Table of mean nearest-neighbour distance and band gap for crystals that contain hafnium

For 10 crystals that contain hafnium I calculated the mean nearest-neighbour distance and band gap with r2SCAN, using VASP, and collected the results below. The mean atomic mass is simply taken from each formula and isn't part of the calculated results.

```
crystal             mean nearest-neighbour distance (Å)  mean atomic mass (u)  band gap (eV)
NaLaZrHfO6 (F-43m)                                 2.21                 52.76            3.2
ZrHfSn2O6 (Pmm2)                                   2.09                 60.31            1.6
Hf2TaIrO8 (Cmm2)                                   2.02                 71.51            1.1
Zr2HfNbSi4 (Pm)                                    2.56                 70.77            0.0
Hf2N2O (P2_1/m)                                    2.06                 80.20            1.7
Hf6C5N (P-3m1)                                     2.28                 95.42            0.0
Ba2ScHfO6 (Fm-3m)                                  2.25                 59.41            0.0
Sr3HfTa2O9 (Cmmm)                                  2.19                 63.15            0.0
SrHf5 (P2/m)                                       3.06                163.34            0.0
Hf3SiO8 (P-43m)                                    1.89                 57.63            4.8
```

On the whole, band gap goes down as mean nearest-neighbour distance goes up: where the mean nearest-neighbour distance is larger, the band gap tends to be smaller. Compare NaLaZrHfO6 and Hf2TaIrO8: NaLaZrHfO6 has a mean nearest-neighbour distance of 2.21 Å and Hf2TaIrO8 one of 2.02 Å, so NaLaZrHfO6 has the larger mean nearest-neighbour distance. Its band gap is larger, though: 3.2 eV for NaLaZrHfO6, 1.1 eV for Hf2TaIrO8. NaLaZrHfO6 and Sr3HfTa2O9 have nearly the same mean nearest-neighbour distance (2.21 Å and 2.19 Å) but clearly different values of band gap: 3.2 eV and 0.0 eV. For the 7 crystals that contain oxygen, the band gap averages 1.8 eV. The others average 0.0 eV.